The formation energy, band gap, density and mean nearest-neighbour distance of 10 crystals that contain yttrium were determined by r2SCAN calculations in the unnamed code and are presented below.

```
crystal     structure  formation energy (eV/atom)  band gap (eV)  density (g/cm³)  mean nearest-neighbour distance (Å)
Y4ScAs5          I4/m                     -1.7780            0.0            5.386                               2.8379
ThYP4          Pmn2_1                     -1.1160            0.0            5.974                               2.7224
Y2S3             Pbcn                     -2.4071            2.4            3.722                               2.7088
YGaPt2       P6_3/mmc                     -1.1435            0.0           12.218                               2.6999
Y6Al2N          Fm-3m                     -0.6497            0.0            4.510                               2.5827
LaYO3           P-6m2                     -3.5099            2.2            4.428                               2.3381
YSc5N6           C2/m                     -2.1225            0.4            4.606                               2.2261
Y3Al2N5          Immm                     -1.3979            1.0            5.214                               2.2142
YAl3N4           Cmmm                     -1.3061            2.2            4.708                               2.0824
Y2Al3In3N8       Cmm2                     -0.9497            1.5            5.309                               2.0361
```

- The density of Y4ScAs5 (5.386 g/cm³) is close to that of Y2Al3In3N8 (5.309 g/cm³), whereas their band gap values, 0.0 eV and 1.5 eV, are distinctly different.
- Crystals with a higher density tend to have a smaller band gap.
- One departure from the trend concerns Y2Al3In3N8 and Y6Al2N: the density of Y2Al3In3N8 is higher (5.309 g/cm³ versus 4.510 g/cm³), yet its band gap (1.5 eV) is larger than that of Y6Al2N (0.0 eV).